### Table of lattice parameter c, electron mean free path at 300 K and Fermi velocity for crystals of the CdI2 type

The following table gives the lattice parameter c, electron mean free path at 300 K and Fermi velocity for 10 crystals of the CdI2 type. The values are results of PBEsol calculations run in the unnamed code.

```
crystal	c (Å)	electron mean free path at 300 K (nm)	mean Fermi velocity (×10⁵ m/s)
Na2F	5.90	39	8.18
TaW2	2.76	24	7.73
Al2Pt	6.20	14	7.11
CaSi2	4.83	16	6.50
BaSi2	5.20	8	5.90
Ta2Si	5.49	6	4.75
Cu2Ir	6.27	10	4.23
Ta2Nb	2.84	3	3.91
Ti2O	4.72	7	3.62
Nb2C	4.95	7	3.00
```

- As a rule, though not without exceptions, a higher Fermi velocity is accompanied by a longer electron mean free path at 300 K.
- The trend does not hold for all pairs. The Fermi velocity of Ta2Nb is higher than that of Nb2C (3.91 ×10⁵ m/s against 3.00 ×10⁵ m/s), but its electron mean free path at 300 K is shorter (3 nm against 7 nm).
- The highest Fermi velocity in the table belongs to Na2F (8.18 ×10⁵ m/s), whereas the lowest Fermi velocity is found for Nb2C (3.00 ×10⁵ m/s).